### Table of formation energy and Poisson's ratio for crystals that contain cadmium

Below are 12 crystals that contain cadmium. We calculated their formation energy and Poisson's ratio with MACE-MPA-0, using MACE.

```
crystal            formation energy (eV/atom)  Poisson's ratio
CdAu2GeTe4 (Amm2)                      -0.136            0.407
Nb2Cd3As4 (P-43m)                      -0.001            0.368
MgCd2HgS4 (P1)                         -0.711            0.365
Mg2Zn5CdO8 (Cm)                        -1.806            0.364
Mg2Cd2TeS3 (P3m1)                      -0.942            0.356
MgZnCd2S4 (Amm2)                       -0.846            0.354
Mg2ZnCdO4 (P3m1)                       -2.036            0.351
CdHgTeSe (P3m1)                        -0.382            0.342
Cd3Hg2Te5 (R3m)                        -0.371            0.335
CdSiGeSnO7 (P1)                        -2.025            0.325
MgTi2CdO6 (R3)                         -2.730            0.323
Mg2ZnCdO4 (R-3m)                       -2.031            0.298
```

As a rule, a higher Poisson's ratio comes with a higher formation energy. There may be exceptions. Not all crystals follow it. Mg2Zn5CdO8 has a higher Poisson's ratio than Cd3Hg2Te5, 0.364 versus 0.335. Its formation energy, however, is lower: -1.806 eV/atom versus -0.371 eV/atom.